In the table, 17 crystals that contain titanium are given with their maximum atomic spin moments, which were obtained from rSCAN calculations in VASP 6.6.1. The calculations were done on structures that had previously been relaxed with PBEsol. Unlike the other columns, the mean atomic mass follows directly from the formula.

| crystal | mean atomic mass (u) | max. spin moment of an atom (μB) |
|---|---|---|
| TiFe2BiO6 (R3) | 46 | 3.8 |
| TiCrN2 (P-3m1) | 32 | 2.8 |
| TiNbCrN3 (P-3m1) | 39 | 2.5 |
| TiCrN2 (R-3m) | 32 | 2.5 |
| TiNb2VO8 (Cm) | 34 | 1.8 |
| TiNb2VSe8 (Cm) | 76 | 1.7 |
| TiRuO4 (P2_1/c) | 35 | 1.5 |
| Ti2TaVO8 (Pmm2) | 38 | 1.5 |
| TiTaCo2 (P4/mmm) | 87 | 1.4 |
| HfTiV2O8 (C222) | 38 | 1.0 |
| TiVO4 (I-4m2) | 27 | 1.0 |
| ScTiAl2O6 (P-3m1) | 24 | 0.9 |
| MgTi4CdO8 (F-43m) | 33 | 0.8 |
| TiNb2O6 (P-3m1) | 37 | 0.7 |
| Ti3Co3SiGe2 (P-62m) | 55 | 0.5 |
| TiNbO4 (I-4m2) | 34 | 0.5 |
| ZrHfTiNbO8 (Pmmm) | 45 | 0.4 |

Among the listed crystals, the maximum atomic spin moment is largest for TiFe2BiO6, at 3.8 μB, and smallest for ZrHfTiNbO8, at 0.4 μB. Between maximum atomic spin moment and mean atomic mass, no clear connection can be made out for these crystals. Among the listed crystals, 3 contain chromium. Their mean maximum atomic spin moment is 2.6 μB, against 1.2 μB for the others.